Below are 8 crystals that contain mercury with their longitudinal speed of sound and formation energy. The values come from calculations with PET-OMat-S, run in UPET.

| crystal | structure | longitudinal speed of sound (km/s) | formation energy (eV/atom) |
|---|---|---|---|
| Cd2HgSeS2 | P3m1 | 3.534 | −0.46 |
| Mg3Hg3Te5Se | P3m1 | 3.057 | −0.54 |
| CaHgSn2 | P4/mmm | 2.840 | −0.39 |
| Cd4HgTe5 | I-4 | 2.944 | −0.40 |
| YHg | R-3m | 3.141 | −0.39 |
| Hg3TeSe2 | P3m1 | 2.724 | −0.17 |
| CdHg5Te6 | Pm | 2.798 | −0.21 |
| CdHg3TeSeS2 | Amm2 | 2.983 | −0.23 |

Crystals with a higher longitudinal speed of sound mostly have a lower formation energy. YHg is an exception. Its longitudinal speed of sound is higher than that of Cd4HgTe5 (3.141 km/s against 2.944 km/s). But its formation energy is higher: −0.39 eV/atom against −0.40 eV/atom. The largest value of the formation energy is −0.17 eV/atom, for Hg3TeSe2. The smallest is −0.54 eV/atom, for Mg3Hg3Te5Se.